This table holds calculated values of the densities of states near the Fermi level for 6 crystals of space group Imm2, obtained with revPBE in VASP 6.6.1. For the structures, we rely on a prior relaxation with PBEsol. The column for mean atomic mass comes from the formula alone and not from the calculations.

| crystal | DOS within 0.2 eV of the Fermi level (states/eV per atom) | mean atomic mass (u) |
|---|---|---|
| Ga3Bi2P | 0.1 | 110 |
| ZrVN2 | 0.4 | 43 |
| KYCuO3 | 0.2 | 40 |
| NbVN2 | 0.1 | 43 |
| VWN2 | 0.5 | 66 |
| HfVN2 | 0.4 | 64 |

Comparing the mean atomic mass with the density of states near the Fermi level, we see no consistent pattern in this table.